### Point defects in crystals that contain titanium: density of states near the Fermi level and change in volume per atom

For 17 point defects in crystals that contain titanium, the table gives the density of states near the Fermi level and change in volume per atom as calculated with r2SCAN in GPAW.

```
crystal	crystal structure	defect	DOS within 0.4 eV of the Fermi level (states/eV per atom)	change in volume (%)
Ti2InC	P6_3/mmc	25% Ag	0.5	-1.434
Ti3Ta3Al2C4	P3m1	16.7% V	0.4	-1.142
TiCrB4	P6/mmm	25% C	0.3	-0.529
Ti3Mo5N8	Pmm2	12.5% H	0.4	0.024
ZrTi4N5	Immm	20% O	0.5	0.212
TiNbGe2	Cmmm	25% Ta	0.5	0.621
HfTi2N3	P-3m1	25% Mo	0.4	0.820
TiTaMo2Si8	C222	12.5% Ga	0.3	1.215
TiCrC2	R-3m	Ta-doped, cell of 28 atoms	0.5	1.326
TiSi	Cmmm	25% Ge, +1.2% biaxial strain in the (100) plane	0.5	1.387
TiMo7	Cmmm	14.3% Nb	0.6	1.617
TiN	rock salt	12.5% Nb	0.4	1.620
TiTaSi2	R-3m	25% Zr	0.5	1.923
TiNbAlC	P-3m1	25% Zr	0.3	2.224
ZrTi3Si3Ge	Pm	16.7% Sb, +2.4% biaxial strain in the (001) plane	0.5	2.481
Ti3CN2	P-3m1	25% B	0.3	3.068
Hf3Ti2MoN6	Pm	16.7% Cl	0.3	10.763
```

We find the largest change in volume per atom for Hf3Ti2MoN6 with 16.7% Cl, at 10.763 %, and the smallest change in volume per atom for Ti2InC with 25% Ag, at −1.434 %. Here the density of states near the Fermi level gives no clear guide to the change in volume per atom. On average, the change in volume per atom is 3.405 % for the 4 crystals that contain molybdenum and 0.967 % for the others.